**Calculated layer spacing and mean nearest-neighbour distance of sheets that contain platinum**

For 11 sheets that contain platinum, we calculated the layer spacing and mean nearest-neighbour distance with PBE+D3(BJ) as implemented in VASP 6.6.1.

```json
[
  {"crystal": "ZrPtTe2Se2", "form": "2 layers", "layer spacing (Å)": 5.9385, "mean nearest-neighbour distance (Å)": 2.619},
  {"crystal": "HfPtTeSe3", "form": "2 layers", "layer spacing (Å)": 6.1618, "mean nearest-neighbour distance (Å)": 2.589},
  {"crystal": "Pt3Te3Se2S", "form": "2 layers", "layer spacing (Å)": 14.6894, "mean nearest-neighbour distance (Å)": 2.587},
  {"crystal": "PtTeS", "form": "5 layers", "layer spacing (Å)": 5.4310, "mean nearest-neighbour distance (Å)": 2.561},
  {"crystal": "PtSnSe4", "form": "2 layers", "layer spacing (Å)": 5.5029, "mean nearest-neighbour distance (Å)": 2.560},
  {"crystal": "PtSnTeSeS2", "form": "2 layers", "layer spacing (Å)": 5.6566, "mean nearest-neighbour distance (Å)": 2.537},
  {"crystal": "PtSe2", "form": "parallel, Se over a deeper Se", "layer spacing (Å)": 4.9799, "mean nearest-neighbour distance (Å)": 2.518},
  {"crystal": "ZrPtSe2S2", "form": "4 layers", "layer spacing (Å)": 5.7006, "mean nearest-neighbour distance (Å)": 2.479},
  {"crystal": "HfPtSe2S2", "form": "2 layers", "layer spacing (Å)": 5.8466, "mean nearest-neighbour distance (Å)": 2.476},
  {"crystal": "Pt3Se4S2", "form": "2 layers", "layer spacing (Å)": 4.9315, "mean nearest-neighbour distance (Å)": 2.457},
  {"crystal": "PtSeS", "form": "turned 180°, S over Pt", "layer spacing (Å)": 5.1968, "mean nearest-neighbour distance (Å)": 2.443}
]
```

ZrPtTe2Se2 shows the largest mean nearest-neighbour distance, 2.619 Å. At the other end, PtSeS has the smallest mean nearest-neighbour distance, 2.443 Å. The layer spacing mostly increases with the mean nearest-neighbour distance, so a larger mean nearest-neighbour distance usually means a larger layer spacing.

A departure from this pattern appears for PtTeS and HfPtSe2S2. The mean nearest-neighbour distance is larger for PtTeS (2.561 Å) than for HfPtSe2S2 (2.476 Å), yet the layer spacing is smaller for PtTeS (5.4310 Å) than for HfPtSe2S2 (5.8466 Å). ZrPtTe2Se2 and Pt3Te3Se2S likewise run against the tendency. With 2.619 Å, ZrPtTe2Se2 has a larger mean nearest-neighbour distance than Pt3Te3Se2S, which has 2.587 Å. Nevertheless, the layer spacing of ZrPtTe2Se2 is smaller: 5.9385 Å versus 14.6894 Å.